For 6 point defects in crystals that contain gallium, the maximum shift of a host atom and outward shift of the neighbours given here were computed at the PET-OMat-S+D3(BJ) level using UPET 0.3.1.

```
crystal    crystal structure                                                                                 defect  max. shift of a host atom (Å)  mean outward shift of neighbours (Å)
GaSe                   P-6m2  Ga vacancy (site 1 of 2), −0.75% biaxial strain in the (0001) plane, cell of 31 atoms                           1.18                                -0.626
GaAlP2                   R3m                             Ga-on-P antisite (next to 3 Al and 1 Ga), cell of 28 atoms                           0.13                                 0.124
GaInTe2                    –                              In-on-Te antisite (next to 3 Ga), sheet, cell of 36 atoms                           0.29                                 0.129
GaS                   P6_3mc                                             Ga vacancy (site 2 of 4), cell of 47 atoms                           1.21                                -0.622
Ga2InAsP2                 Cm                                                           As vacancy, cell of 35 atoms                           0.65                                -0.159
AlGa3AsP3                R3m                                              P vacancy (site 2 of 3), cell of 31 atoms                           0.33                                -0.149
```

There is a general tendency for the outward shift of the neighbours to decrease as the maximum shift of a host atom increases, with some departures from it. The In-on-Te antisite in GaInTe2 and the Ga-on-P antisite in GaAlP2 run counter to this tendency. The In-on-Te antisite in GaInTe2 has the larger maximum shift of a host atom of the two, 0.29 Å against 0.13 Å, but a larger outward shift of the neighbours, 0.129 Å against 0.124 Å. A mean maximum shift of a host atom of 0.37 Å is found for the 3 crystals that contain phosphorus, against 0.89 Å for all other entries.